# Computed elastic constant C44, elastic constant C13, basal-plane phonon-limited resistivity at 300 K and product of resistivity and mean free path for crystals of space group I4/mmm

Below are 12 crystals of space group I4/mmm, each with its elastic constant C44, elastic constant C13, basal-plane phonon-limited resistivity at 300 K and product of resistivity and mean free path as calculated with PBEsol in the unnamed code.

| crystal | C44 (GPa) | C13 (GPa) | basal-plane phonon-limited resistivity at 300 K (μΩ cm) | resistivity × mean free path (×10⁻¹⁶ Ω m²) |
|---|---|---|---|---|
| TiIr3 | 229 | 229.1 | 21 | 8.73 |
| AgRu3 | 171 | 210.3 | 20 | 5.77 |
| Cu2Ir | 122 | 195.2 | 8 | 6.94 |
| Ta2CuRu | 111 | 192.5 | 26 | 8.07 |
| Pd3Mo | 140 | 190.9 | 12 | 9.72 |
| CuPd3 | 88 | 169.2 | 12 | 7.40 |
| InNi3 | 94 | 167.2 | 11 | 9.18 |
| Ag3Pt | 69 | 139.9 | 3 | 11.26 |
| TiH2 | 21 | 127.6 | 24 | 15.06 |
| ZrCu2Si2 | 79 | 117.5 | 22 | 25.48 |
| ZrTi2N3 | 142 | 116.5 | 22 | 7.86 |
| YAg2B2C | 35 | 93.4 | 18 | 14.57 |

- The highest elastic constant C13 belongs to TiIr3 (229.1 GPa), the lowest to YAg2B2C (93.4 GPa).
- Ranking the crystals by elastic constant C44 and by elastic constant C13 gives broadly similar orders, with a higher elastic constant C44 usually meaning a higher elastic constant C13.
- Counter to this tendency, the elastic constant C13 of ZrTi2N3 (116.5 GPa) is lower than that of CuPd3 (169.2 GPa), even though the elastic constant C44 of ZrTi2N3 is higher (142 GPa vs 88 GPa).
- A close match in elastic constant C44 (140 GPa for Pd3Mo, 142 GPa for ZrTi2N3) comes with a clear difference in elastic constant C13 (190.9 GPa for Pd3Mo, 116.5 GPa for ZrTi2N3).